Young's modulus and elastic constant C33, computed for crystals of space group R-3 that contain oxygen

Listed are 17 crystals of space group R-3 that contain oxygen. For each, Young's modulus and elastic constant C33 were calculated with PBEsol, using VASP.

```
crystal    Young's modulus (GPa)  C33 (GPa)
YScO3                      184.8        216
La2TiPbO6                  110.8        146
LiTaO3                      99.8        122
CaAl2SnO6                  171.7        171
ScAl3O6                    273.7        306
CaSnO3                     151.0        173
Al3InO6                    242.3        301
GeSn3O8                    285.6        412
Li2NbVO6                   252.0        292
Na2MoSnO6                  128.0        222
Si3GeO8                    493.3        550
SnSiO3                      93.6         23
LiBiO3                      54.5         84
Al6MoO12                   302.6        359
CaSnB2O6                   156.0        138
La2CdSiO6                  120.8        264
Li2TaAsO6                  283.4        307
```

Elastic constant C33: maximum 550 GPa for Si3GeO8, minimum 23 GPa for SnSiO3. Elastic constant C33 and Young's modulus tend to rise together across the table. One exception: elastic constant C33 is 264 GPa for La2CdSiO6 and 171 GPa for CaAl2SnO6, while Young's modulus is 120.8 GPa for La2CdSiO6 and 171.7 GPa for CaAl2SnO6, so the Young's modulus of La2CdSiO6 is lower despite its higher elastic constant C33.